The Debye temperature and shear modulus of crystals that contain calcium from calculations

In this section we compare 12 crystals that contain calcium. With PET-OMAD-S in UPET, we calculate their Debye temperature and shear modulus, which the table lists. We obtain the mean atomic mass from the formula, not from the calculations.

| crystal | structure | elastic Debye temperature (K) | shear modulus (GPa) | mean atomic mass (u) |
|---|---|---|---|---|
| CaTl2Sn | P4/mmm | 150 | 16 | 142 |
| Ca2Ge | antifluorite | 270 | 18 | 51 |
| Sr3CaTe4 | Pm-3m | 213 | 22 | 102 |
| CaF2 | Pnnm | 395 | 24 | 26 |
| Ca2Mg4Bi3P | P3m1 | 240 | 24 | 84 |
| Ca2Mg4Te3S3 | C2/m | 301 | 26 | 55 |
| Ca4Li4SbAs2P | Fmm2 | 345 | 27 | 41 |
| CaAs3 | C2/m | 276 | 27 | 66 |
| CaClF | P4/nmm | 400 | 30 | 32 |
| CsCaF3 | cubic perovskite | 336 | 30 | 46 |
| Ca2MgS3 | P-3m1 | 468 | 41 | 33 |
| CaPd2P2 | Fmmm | 374 | 52 | 63 |

CaPd2P2 has the highest shear modulus in the table (52 GPa), and CaTl2Sn has the lowest shear modulus (16 GPa). As a rule, the table shows a higher shear modulus for crystals whose Debye temperature is higher. The trend breaks for CaF2 and CaAs3. Although the Debye temperature of CaF2 is higher (395 K, compared with 276 K for CaAs3), the shear modulus of CaF2 is lower (24 GPa, compared with 27 GPa). We find a further exception in CaClF and CaPd2P2. Although CaClF has the higher Debye temperature (400 K for CaClF, 374 K for CaPd2P2), its shear modulus of 30 GPa is lower than the 52 GPa of CaPd2P2.